Calculated formation energies for crystals that contain niobium

For 18 crystals that contain niobium, the formation energies were calculated with PBEsol using GPAW 26.7.0, and the results are given below. The column for mean atomic mass was derived from the chemical formula, not calculated.

| crystal | structure | mean atomic mass (u) | formation energy (eV/atom) |
|---|---|---|---|
| Nb5W | P2/m | 108.1 | -0.0190 |
| NbRu | Cmmm | 97.0 | -0.0597 |
| Ta3NbGe4Bi2Sb2 | I4mm | 132.3 | -0.1947 |
| NbIn2Ni9 | P4/mmm | 70.9 | -0.2041 |
| ScNbSn4 | I422 | 102.1 | -0.2235 |
| NbAl2Ru | I-4m2 | 62.0 | -0.3457 |
| TaNbS8 | P422 | 53.0 | -0.6854 |
| TaNbIr4Mo2Si4 | Pm | 112.2 | -0.7073 |
| Ta5NbC3N3 | Imm2 | 89.6 | -0.7925 |
| Nb4As3P | C2 | 78.4 | -0.8375 |
| TaNbB2 | Cc | 73.9 | -0.8664 |
| HfTi4NbC6 | P3m1 | 44.6 | -0.8680 |
| ZrNbB4 | Immm | 37.9 | -0.9468 |
| Ta2Nb4N3 | C2/m | 86.2 | -1.0880 |
| NbGe3O8 | P-4m2 | 36.6 | -1.7476 |
| TiNb3O8 | C222 | 37.9 | -2.7130 |
| ZrNbSi2O8 | I-4m2 | 30.7 | -2.8678 |
| Y2TaNbO8 | P-1 | 48.3 | -3.3077 |

Crystals with a higher mean atomic mass mostly had a higher formation energy as well. One exception was Ta2Nb4N3: its mean atomic mass was higher than that of TaNbS8 (86.2 u against 53.0 u), yet its formation energy was lower (-1.0880 eV/atom against -0.6854 eV/atom). Of all entries, the formation energy of Nb5W was highest (-0.0190 eV/atom), and that of Y2TaNbO8 was lowest (-3.3077 eV/atom). The mean formation energy was -2.6590 eV/atom for the 4 crystals that contain oxygen, and -0.5599 eV/atom for the rest.